# Crystals of space group Cmm2: transverse speed of sound, formation energy, Young's modulus and longitudinal speed of sound

The table below lists the transverse speed of sound, formation energy, Young's modulus and longitudinal speed of sound of 13 crystals of space group Cmm2, all calculated with PET-MAD-S 1.6 in UPET 0.3.1.

```
crystal       transverse speed of sound (km/s)  formation energy (eV/atom)  Young's modulus (GPa)  longitudinal speed of sound (km/s)
Si3Ge2PbC2                               2.946                       0.461                 124.66                               5.306
Ta2Si2Ge3C                               1.352                       0.266                  42.28                               3.721
Si21GeSn2                                3.780                       0.163                 100.79                               6.810
Si21Ge2Sn                                3.958                       0.144                 106.47                               7.054
HfSi3Ge2C2                               2.629                       0.139                 104.29                               5.460
NbWMo2                                   2.720                      -0.026                 226.83                               4.987
Nb2WMo                                   2.377                      -0.031                 169.53                               4.591
TaCu3As2I2                               1.703                      -0.151                  45.38                               2.890
GaIn3Sb2P2                               2.252                      -0.250                  68.36                               4.133
ZnCd3Te2Se2                              1.740                      -0.666                  45.10                               3.458
MgZn2CdSe2S2                             2.328                      -1.044                  62.66                               4.582
Cs4Au4I7Br5                              1.087                      -1.062                  17.43                               2.128
YScAg2S4                                 2.719                      -1.511                  91.38                               4.949
```

Of the crystals listed, NbWMo2 has the highest Young's modulus, 226.83 GPa, and Cs4Au4I7Br5 the lowest, 17.43 GPa. If the crystals are compared in pairs, the one with the higher Young's modulus mostly has the higher transverse speed of sound too. Nb2WMo and Si21GeSn2 go against this trend. Nb2WMo has the higher Young's modulus of the two (169.53 GPa against 100.79 GPa), yet its transverse speed of sound, 2.377 km/s, is lower than that of Si21GeSn2, 3.780 km/s.

Whether each of these crystals can be made is a question these calculations do not answer, and some of them exist only on paper.